## Table of basal-plane Drude plasma energy and longitudinal speed of sound for crystals of space group P4/mmm

For 14 crystals of space group P4/mmm, the basal-plane Drude plasma energy and longitudinal speed of sound were calculated with r2SCAN using the unnamed plane-wave code, and the results are collected below.

| crystal | basal-plane Drude plasma energy (eV) | longitudinal speed of sound (km/s) |
|---|---|---|
| TiTaW2 | 7.9 | 4.569 |
| Al2RhRu | 6.0 | 6.882 |
| NiW | 6.9 | 5.241 |
| TaNb2Ru3 | 5.5 | 5.327 |
| TaRhRu2 | 7.1 | 5.932 |
| Ti2AlCu | 4.0 | 6.415 |
| TaWGe4 | 4.6 | 5.610 |
| ZrTiN2 | 7.8 | 8.867 |
| TiTaRu2 | 4.5 | 5.598 |
| AgRh3 | 6.7 | 5.315 |
| Al2CoRu | 5.7 | 7.210 |
| Ta3Ru2W | 4.3 | 4.967 |
| NbAlCo2 | 5.6 | 6.641 |
| NiCu2Ag | 5.8 | 4.809 |

No clear trend connects longitudinal speed of sound with basal-plane Drude plasma energy in this set. The highest basal-plane Drude plasma energy in the table belongs to TiTaW2 (7.9 eV), the lowest basal-plane Drude plasma energy to Ti2AlCu (4.0 eV).